**Crystals that contain zinc compared by isotopically pure lattice thermal conductivity at 300 K and maximum zone-centre phonon frequency without LO shift**

What follows is a table of 17 crystals that contain zinc, each given with its isotopically pure lattice thermal conductivity at 300 K and maximum zone-centre phonon frequency without LO shift. None of these figures was measured: they come from calculations with PBEsol, carried out in the unnamed code.

| crystal | structure | lattice thermal conductivity at 300 K, single isotopes (W/(m K)) | max. phonon at Γ, no LO shift (cm⁻¹) |
|---|---|---|---|
| ZnCd2Te3 | Imm2 | 5.46 | 176.02 |
| ZnCdTe2 | Pmn2_1 | 4.64 | 177.55 |
| ZnCd5Te4Se2 | P3m1 | 3.67 | 188.84 |
| Zn4Te3Se | P-4m2 | 12.37 | 208.92 |
| ZnAg2GeTe4 | I-4 | 2.08 | 211.86 |
| ZnCu2GeTe4 | I-42m | 10.83 | 220.76 |
| Zn3CdSe4 | P-4m2 | 7.75 | 228.97 |
| MgZn2Te3 | P3m1 | 9.85 | 275.55 |
| Zn2TeS | R3m | 10.35 | 297.87 |
| CdZnS2 | I-42d | 11.98 | 318.36 |
| Zn5Cd2S7 | R3m | 9.92 | 342.92 |
| MgZnS2 | I-42d | 13.50 | 352.45 |
| ZnCu2GeS4 | I-4 | 11.47 | 362.51 |
| MgZn2S3 | Cmc2_1 | 14.39 | 379.46 |
| ZnCdO2 | Pmn2_1 | 9.32 | 525.30 |
| ZnBeSe2 | Pmn2_1 | 19.45 | 538.91 |
| Zn2GaIn3O8 | R-3m | 13.49 | 602.72 |

The highest maximum zone-centre phonon frequency without LO shift in the table belongs to Zn2GaIn3O8 (602.72 cm⁻¹), the lowest to ZnCd2Te3 (176.02 cm⁻¹). A higher isotopically pure lattice thermal conductivity at 300 K usually goes along with a higher maximum zone-centre phonon frequency without LO shift, although the pattern is not strict. One departure from the rule concerns Zn4Te3Se and ZnCdO2. Although Zn4Te3Se has the higher isotopically pure lattice thermal conductivity at 300 K (12.37 W/(m K), compared with 9.32 W/(m K)), its maximum zone-centre phonon frequency without LO shift of 208.92 cm⁻¹ is lower than the 525.30 cm⁻¹ of ZnCdO2. MgZnS2 and Zn2GaIn3O8 have nearly the same isotopically pure lattice thermal conductivity at 300 K, 13.50 W/(m K) and 13.49 W/(m K), but clearly different maximum zone-centre phonon frequencies without LO shift: 352.45 cm⁻¹ and 602.72 cm⁻¹.